Calculated shear modulus and mean nearest-neighbour distance of crystals of space group Pm-3m

The following table holds calculated values of the shear modulus and mean nearest-neighbour distance for 15 crystals of space group Pm-3m. The calculations were done with PBE in VASP.

```
crystal   shear modulus (GPa)  mean nearest-neighbour distance (Å)
Mn4P                    32.95                                2.336
Hf3TiN4                165.90                                2.240
ScSn3N4                 58.73                                2.403
CaB6                    84.98                                1.869
ZnCd3O4                 47.11                                2.348
Na4Cl3F                 15.97                                2.760
Sr4SeS3                 30.92                                3.062
Cd4Se3S                 29.27                                2.843
Ba3CdO4                 35.64                                2.732
TcN                    164.63                                2.016
Zn4Se3S                 34.58                                2.654
HgPd3C                  24.59                                2.273
ScGe4Sn3                11.75                                2.878
TlMo3N                 118.55                                2.273
MgSn3Se4                28.21                                2.977
```

Where the shear modulus is higher, the mean nearest-neighbour distance is mostly smaller. Against this tendency, Ba3CdO4 has a higher shear modulus than HgPd3C (35.64 GPa against 24.59 GPa) and still a larger mean nearest-neighbour distance (2.732 Å against 2.273 Å). The tendency is also broken by Sr4SeS3 and Na4Cl3F. Although a higher shear modulus is found for Sr4SeS3 (30.92 GPa, compared with 15.97 GPa for Na4Cl3F), its mean nearest-neighbour distance, 3.062 Å, is larger than the 2.760 Å of Na4Cl3F. Averaged over the 4 crystals that contain nitrogen, the shear modulus comes to 126.95 GPa. The other crystals give a mean of 34.18 GPa.